### Crystals of space group Cm: computed Poisson's ratio, transverse speed of sound and Young's modulus

The following table holds the Poisson's ratio, transverse speed of sound and Young's modulus of 10 crystals of space group Cm. All values come from calculations with MACE-MPA-0 in MACE 0.3.16.

| crystal | Poisson's ratio | transverse speed of sound (km/s) | Young's modulus (GPa) |
|---|---|---|---|
| Cu2HgSnSeS3 | 0.3451 | 1.85 | 52.08 |
| MgZn6CdO8 | 0.3655 | 2.56 | 94.78 |
| Al5CoIr | 0.3350 | 2.62 | 117.58 |
| GaIn2N3 | 0.2860 | 3.08 | 158.69 |
| Al3In2As3P2 | 0.3139 | 2.80 | 83.80 |
| Al2InSb2As | 0.3032 | 2.22 | 58.98 |
| Na2Mg2SbP | 0.3036 | 2.28 | 31.60 |
| Ta3V3B8 | 0.2322 | 4.77 | 544.31 |
| Y5ScAs3Te3 | 0.2469 | 2.66 | 101.49 |
| CoNi4Cu | 0.3074 | 3.03 | 215.21 |

The transverse speed of sound and the Young's modulus tend to move together: where the transverse speed of sound is higher, the Young's modulus is usually higher too. Al3In2As3P2 departs from this tendency. Its transverse speed of sound is higher than that of Al5CoIr (2.80 km/s against 2.62 km/s), but its Young's modulus is lower (83.80 GPa against 117.58 GPa). Ta3V3B8 gives the highest Young's modulus, 544.31 GPa. At the other end, Na2Mg2SbP gives 31.60 GPa.